### Point defects in crystals that contain silicon: calculated change in volume per atom, maximum gap near the Fermi level and distance to the site's neighbours

The change in volume per atom, maximum gap near the Fermi level and distance to the site's neighbours shown here for 11 point defects in crystals that contain silicon were not measured but calculated, with PBEsol as implemented in VASP 6.6.1.

| crystal | crystal structure | defect | change in volume (%) | max. gap near the Fermi level (eV) | mean distance to neighbours (Å) |
|---|---|---|---|---|---|
| Si9Ge | R3m | Ga-doped, cell of 40 atoms | 0.302 | 0.266 | 2.4068 |
| Si9Ge5 | R3m | 6.67% Bi | 1.412 | 0.340 | 2.6537 |
| SiC | Imm2 | 6.25% N, −3% biaxial strain in the (110) plane | -0.159 | 0.771 | 1.8770 |
| Si2GeN4 | Cc | Bi-doped, cell of 28 atoms | 4.898 | 1.439 | 2.1549 |
| SiGeO4 | Cmmm | Sb-doped, +1% biaxial strain in the (001) plane, cell of 24 atoms | 4.611 | 1.697 | 2.0280 |
| SnSiO4 | P2 | 8.33% Cl | 11.782 | 1.716 | 2.2347 |
| Hf3Si3N8 | R3 | S-doped, cell of 28 atoms | 6.957 | 2.282 | 2.2490 |
| Si3N4 | I-43d | 6.25% C | 1.204 | 2.377 | 1.8225 |
| Si2SnO6 | C2 | Cl-doped, cell of 36 atoms | 2.326 | 2.534 | 2.2486 |
| MgSiN2 | Pna2_1 | Ag-doped, cell of 32 atoms | 1.134 | 3.071 | 2.2340 |
| SiO2 | P6_322 | H-doped, cell of 36 atoms | 1.258 | 3.317 | 1.7866 |

The distance to the site's neighbours did not follow the change in volume per atom in any recognizable way among these crystals. The largest change in volume per atom in the table was found for SnSiO4 with 8.33% Cl (11.782 %), the smallest for SiC with 6.25% N (-0.159 %).